This brief covers 13 silicon-doped crystals that contain nitrogen. For each, it gives distance to the site's neighbours and change in volume per atom. The values come from SevenNet-l3i5 calculations run in SevenNet.

| crystal | crystal structure | defect | mean distance to neighbours (Å) | change in volume (%) |
|---|---|---|---|---|
| BN | wurtzite | Si-doped, cell of 36 atoms | 1.875 | 3.254 |
| NiN2O6 | Pa-3 | Si-doped, cell of 36 atoms | 1.575 | 4.533 |
| NaNO3 | R-3c | Si-doped, cell of 30 atoms | 1.580 | 4.403 |
| GaAlN2 | P-4m2 | Si-doped, cell of 32 atoms | 1.787 | -0.678 |
| Ge3N4 | P6_3/m | Si-doped, cell of 28 atoms | 1.763 | -1.454 |
| YSc4N5 | R-3m | Si-doped, cell of 30 atoms | 2.568 | 3.855 |
| ScGa2N3 | P6_3mc | Si-doped, cell of 48 atoms | 2.396 | 2.306 |
| InN | wurtzite | Si-doped, −1.5% biaxial strain in the (0001) plane, cell of 36 atoms | 2.424 | 2.200 |
| Sc3InN4 | C2/m | Si-doped, cell of 32 atoms | 2.072 | -2.308 |
| Al2GaB3N6 | P3m1 | Si-doped, cell of 48 atoms | 1.798 | 1.681 |
| ZnGeN2 | R3m | Si-doped, −0.8% biaxial strain in the (0001) plane, cell of 28 atoms | 2.257 | 2.979 |
| CuAsN2 | I-42d | Si-doped, cell of 32 atoms | 1.758 | -1.222 |
| Al3GaIn2N6 | P31m | Si-doped, cell of 36 atoms | 1.826 | -0.522 |

No clear trend links the distance to the site's neighbours to the change in volume per atom here. No crystal here exceeds Si-doped NiN2O6 in change in volume per atom, at 4.533 %. None falls below Si-doped Sc3InN4, at -2.308 %. Mean change in volume per atom: -0.210 % for the 3 crystals that contain indium, 1.966 % for all others.